## Density, minimum direct gap and volume per atom of crystals that contain lead

For each of 9 crystals that contain lead, the table gives density, minimum direct gap and volume per atom. These are AM05 results obtained with SIESTA.

```
crystal	structure	density (g/cm³)	minimum direct gap (eV)	volume per atom (Å³)
TiSnPb2O6	P4/mmm	8.65	1.8	13.00
TiSnPb2O6	I4mm	8.58	2.5	13.11
PbTiO3	R3m	8.13	2.3	12.38
CdPb2Se2S	Immm	7.57	1.1	26.22
GePb2Se2S	Immm	7.15	0.2	26.22
Pb2TeSe	P3m1	6.43	1.0	40.09
PbBr2	rutile	5.24	2.7	38.76
K2PbO2	Immm	4.56	0.2	23.13
MgPbS2	P3m1	4.25	1.8	28.89
```

The largest volume per atom belongs to Pb2TeSe, at 40.09 Å³. The smallest belongs to PbTiO3, at 12.38 Å³. Crystals with a larger volume per atom mostly have a lower density. Pb2TeSe and K2PbO2 depart from this. The volume per atom of Pb2TeSe is larger (40.09 Å³ against 23.13 Å³), but its density is higher (6.43 g/cm³ against 4.56 g/cm³). Pb2TeSe is denser than K2PbO2 despite a larger volume per atom. Its atoms are heavier on average: 155 u against 63 u. Since density is mean atomic mass divided by volume per atom, this accounts for the difference. The mean volume per atom is 12.83 Å³ among the 3 crystals that contain titanium and 30.55 Å³ among the others.